## A table of effective electron mass, band gap and effective hole mass for crystals of four elements

Here are 13 crystals of four elements, each with its effective electron mass, band gap and effective hole mass as calculated with PBE+U in SIESTA. The crystal structures were relaxed beforehand with PBEsol.

```
crystal,structure,electron mass (mₑ),band gap (eV),hole mass (mₑ)
Mg4TiSnO8,F-43m,0.34,3.1,1.034
Sr2ZrHfO6,P4/m,0.51,3.4,1.242
Ba3HfAl2O8,Cm,0.53,2.9,1.838
Ba3ZrAl2O8,Cm,0.56,2.8,1.706
Li2TaNbO6,R-3,0.61,2.8,1.729
Li2TaSbO6,R-3,0.63,2.9,2.041
Li2TaVO6,R-3,0.65,1.6,1.874
Sr2HfTiO6,P4/m,0.65,2.8,1.221
BaCaTi2O6,Amm2,0.78,2.5,1.248
CuAuRe2O8,I-4,0.95,1.2,1.949
BaTi2SnO6,Amm2,0.96,2.1,1.298
GaFeBi2O6,R3,2.16,2.0,1.744
Mn2MoSiO7,Cm,2.22,1.0,1.455
```

Ordering the crystals by rising effective electron mass puts them roughly in order of falling band gap. Li2TaSbO6 and Ba3ZrAl2O8 go against this. Li2TaSbO6 has the larger effective electron mass (0.63 mₑ against 0.56 mₑ), yet its band gap is larger (2.9 eV against 2.8 eV).